# Screening films with (11-20) faces by electron affinity, ionisation energy, surface energy and mean nearest-neighbour distance

Here we give the electron affinity, ionisation energy, surface energy and mean nearest-neighbour distance for 17 films with (11-20) faces. These are calculated values, obtained with PBEsol in the unnamed code.

| crystal | crystal structure | film | electron affinity (eV) | ionisation energy (eV) | surface energy (J/m²) | mean nearest-neighbour distance (Å) |
|---|---|---|---|---|---|---|
| CaCdGeP2(11-20) | P6_3mc | 4.0 Å | 3.9 | 4.4 | 0.6 | 2.435 |
| In2AgAuO4(11-20) | P-6m2 | 4.9 Å | 4.6 | 4.7 | 1.0 | 2.033 |
| AlGaBi2(11-20) | P3m1 | 4.5 Å | 3.6 | 4.8 | 0.4 | 2.704 |
| ScTlS2(11-20) | P6_3/mmc | 7.5 Å | 3.1 | 4.8 | 0.6 | 2.586 |
| GeSn3C2(11-20) | P3m1 | 3.7 Å | 4.2 | 4.8 | 0.8 | 2.168 |
| GaAlAs2(11-20) | R3m | 14.0 Å | 4.4 | 5.1 | 0.8 | 2.440 |
| Zn5Te4Se(11-20) | R3m | 8.5 Å | 3.5 | 5.3 | 0.3 | 2.528 |
| InHgPSe(11-20) | R3m | 12.6 Å | 4.6 | 5.3 | 0.4 | 2.518 |
| MgZn4Te5(11-20) | R3m | 8.7 Å | 3.4 | 5.3 | 0.3 | 2.603 |
| Mg2CdHgTe4(11-20) | P3m1 | 9.2 Å | 3.8 | 5.5 | 0.3 | 2.749 |
| GaN(11-20) | wurtzite | 4.8 Å | 4.4 | 5.7 | 2.0 | 1.871 |
| MgTe(11-20) | NiAs type | 12.5 Å | 4.4 | 5.7 | 0.5 | 2.860 |
| MgZnSe2(11-20) | R3m | 10.2 Å | 3.8 | 5.9 | 0.4 | 2.442 |
| Li2TaNbO6(11-20) | R-3 | 7.7 Å | 4.2 | 6.9 | 1.2 | 1.918 |
| ZnSiO3(11-20) | R-3 | 9.5 Å | 4.2 | 7.2 | 1.3 | 1.772 |
| Al3GaO6(11-20) | R-3 | 7.3 Å | 4.5 | 7.7 | 1.6 | 1.784 |
| RbSbF6(11-20) | R-3 | 15.5 Å | 4.6 | 9.7 | 0.1 | 2.034 |

MgTe(11-20) has the largest mean nearest-neighbour distance in the set, at 2.860 Å, while the smallest mean nearest-neighbour distance belongs to ZnSiO3(11-20), at 1.772 Å. On the whole, the larger the mean nearest-neighbour distance, the lower the surface energy. ScTlS2(11-20) goes against the trend when set beside RbSbF6(11-20). Its mean nearest-neighbour distance is larger, 2.586 Å against 2.034 Å, while its surface energy is higher, 0.6 J/m² against 0.1 J/m².